Calculations with SCAN in GPAW provide the work function and density of states near the Fermi level of the 12 films that contain germanium gathered in the table below. The crystal structures used here had been relaxed beforehand with PBE.

```
crystal         crystal structure                     film  work function (eV)  DOS within 0.2 eV of the Fermi level (states/eV per atom)
YAuGe(11-20)               P6_3mc                    6.7 Å                4.30                                                      0.563
YGe(010)                     Cmcm                   21.5 Å                2.62                                                      0.506
WSiGe(110)                      –   9 Å, Ge at the surface                4.48                                                      0.560
PtW2Si2Ge(110)                  –   9 Å, Pt at the surface                5.10                                                      0.606
LiAg2Ge(110)                    –   9 Å, Ag at the surface                4.31                                                      0.307
W3Si4Ge2(001)                   –  12 Å, Ge at the surface                4.65                                                      0.507
LiInAgGe(110)                   –   9 Å, In at the surface                3.82                                                      0.249
Ta5Ge2As3(100)                  –   9 Å, Ge at the surface                4.76                                                      0.599
BaPtGe(001)                 P2_13                   13.7 Å                3.00                                                      0.405
NaAlGe(100)                P4/nmm                    6.3 Å                3.72                                                      0.292
ZrPtGe2(010)               Pmn2_1                   12.5 Å                3.86                                                      0.487
CoAuGe2(100)               Pmn2_1                    7.3 Å                4.71                                                      0.522
```

Comparing the density of states near the Fermi level with the work function, one finds that the two mostly rise together, a higher density of states near the Fermi level going with a larger work function in most of the table. The tendency does not hold everywhere. Compared with W3Si4Ge2(001), YAuGe(11-20) has the higher density of states near the Fermi level (0.563 states/eV per atom against 0.507 states/eV per atom) but a work function that is smaller, 4.30 eV against 4.65 eV. Another departure occurs between YGe(010) and LiAg2Ge(110). Here YGe(010) combines the higher density of states near the Fermi level, 0.506 states/eV per atom as against 0.307 states/eV per atom, with a work function of 2.62 eV that is smaller than that of LiAg2Ge(110) (4.31 eV).